**Crystals that contain lanthanum: computed mean nearest-neighbour distance and density**

I calculated the mean nearest-neighbour distance and density of 13 crystals that contain lanthanum with PET-OMAD-S in UPET. The results are in the table. The mean atomic mass column comes from the formula, not from the calculations.

| crystal | structure | mean nearest-neighbour distance (Å) | density (g/cm³) | mean atomic mass (u) |
|---|---|---|---|---|
| La3Sc | Imm2 | 3.139 | 6.270 | 115.4 |
| La2MgNi2 | P4/mbm | 2.800 | 6.447 | 83.9 |
| KLaSn2S6 | P4/mmm | 2.691 | 4.093 | 60.8 |
| La2AlPtSi2 | Imm2 | 2.674 | 7.009 | 92.7 |
| La3ScSi4Ge4 | C222 | 2.617 | 5.664 | 72.0 |
| La2TiFeS6 | Fm-3m | 2.421 | 5.030 | 57.4 |
| LaTiTeO2 | P4/mmm | 2.362 | 6.277 | 69.3 |
| LaSc6InN8 | C2/m | 2.209 | 5.387 | 39.7 |
| RbLaTa2O7 | P4/mmm | 2.111 | 6.839 | 63.5 |
| La2Pt2O7 | Fd-3m | 2.106 | 8.811 | 70.9 |
| La2CrO6 | I-42m | 1.983 | 4.883 | 47.3 |
| LaYNb2O8 | C2 | 1.966 | 5.780 | 45.1 |
| Na2La2Si3O10 | I4/mmm | 1.899 | 5.138 | 33.4 |

In most cases, the crystal with the higher mean atomic mass also has the larger mean nearest-neighbour distance. An exception is La2Pt2O7: its mean atomic mass is higher than that of La2TiFeS6 (70.9 u against 57.4 u), yet its mean nearest-neighbour distance is smaller (2.106 Å against 2.421 Å). The same kind of exception occurs for La3ScSi4Ge4 and KLaSn2S6. Although La3ScSi4Ge4 has the higher mean atomic mass of the two (72.0 u against 60.8 u), its mean nearest-neighbour distance is smaller: 2.617 Å against 2.691 Å. The mean nearest-neighbour distance is largest for La3Sc (3.139 Å) and smallest for Na2La2Si3O10 (1.899 Å).